**Band gap, mean nearest-neighbour distance and minimum optical phonon frequency of crystals that contain lithium from calculation**

For 13 crystals that contain lithium, we calculated the band gap, mean nearest-neighbour distance and minimum optical phonon frequency with PBEsol, using VASP. The results are given below.

```json
[
  {"crystal": "Li2SnTe3 (Imm2)", "band gap (eV)": 0.38, "mean nearest-neighbour distance (Å)": 2.706, "min. optical phonon at Γ (cm⁻¹)": 19.1},
  {"crystal": "Li3Sb (Fm-3m)", "band gap (eV)": 0.71, "mean nearest-neighbour distance (Å)": 2.811, "min. optical phonon at Γ (cm⁻¹)": 179.6},
  {"crystal": "Li2IBr (R3m)", "band gap (eV)": 3.94, "mean nearest-neighbour distance (Å)": 2.567, "min. optical phonon at Γ (cm⁻¹)": 32.5},
  {"crystal": "LiBiF6 (R-3)", "band gap (eV)": 2.86, "mean nearest-neighbour distance (Å)": 2.020, "min. optical phonon at Γ (cm⁻¹)": 97.9},
  {"crystal": "LiAlTe2 (R3m)", "band gap (eV)": 0.36, "mean nearest-neighbour distance (Å)": 2.583, "min. optical phonon at Γ (cm⁻¹)": 35.7},
  {"crystal": "Li2Ag3 (I4/mmm)", "band gap (eV)": 0.00, "mean nearest-neighbour distance (Å)": 2.680, "min. optical phonon at Γ (cm⁻¹)": 78.7},
  {"crystal": "LiZnAs (half-Heusler)", "band gap (eV)": 0.68, "mean nearest-neighbour distance (Å)": 2.547, "min. optical phonon at Γ (cm⁻¹)": 183.2},
  {"crystal": "Li3Sb (P6_3/mmc)", "band gap (eV)": 0.39, "mean nearest-neighbour distance (Å)": 2.681, "min. optical phonon at Γ (cm⁻¹)": 54.0},
  {"crystal": "CaLiAlAg (F-43m)", "band gap (eV)": 0.00, "mean nearest-neighbour distance (Å)": 2.926, "min. optical phonon at Γ (cm⁻¹)": 111.8},
  {"crystal": "NaLiB2F8 (Amm2)", "band gap (eV)": 8.10, "mean nearest-neighbour distance (Å)": 1.533, "min. optical phonon at Γ (cm⁻¹)": -91.7},
  {"crystal": "LiAsF6 (R-3)", "band gap (eV)": 5.30, "mean nearest-neighbour distance (Å)": 1.793, "min. optical phonon at Γ (cm⁻¹)": 90.2},
  {"crystal": "Li2CdGe (Heusler)", "band gap (eV)": 0.00, "mean nearest-neighbour distance (Å)": 2.746, "min. optical phonon at Γ (cm⁻¹)": 93.9},
  {"crystal": "Li2GaPd (F-43m)", "band gap (eV)": 0.00, "mean nearest-neighbour distance (Å)": 2.603, "min. optical phonon at Γ (cm⁻¹)": 158.9}
]
```

Crystals with a larger mean nearest-neighbour distance tend to have a smaller band gap. The trend does not hold for Li3Sb (Fm-3m) and Li2GaPd. Although the mean nearest-neighbour distance of Li3Sb (Fm-3m) is larger (2.811 Å compared with 2.603 Å), its band gap is larger, at 0.71 eV against 0.00 eV. Although their mean nearest-neighbour distance is almost equal, at 2.567 Å for Li2IBr and 2.583 Å for LiAlTe2, the two differ clearly in band gap: 3.94 eV against 0.36 eV. Band gaps calculated with PBEsol are usually smaller than measured ones. Where the table lists a negative phonon frequency, the frequency is imaginary, and the structure is unstable in the form considered.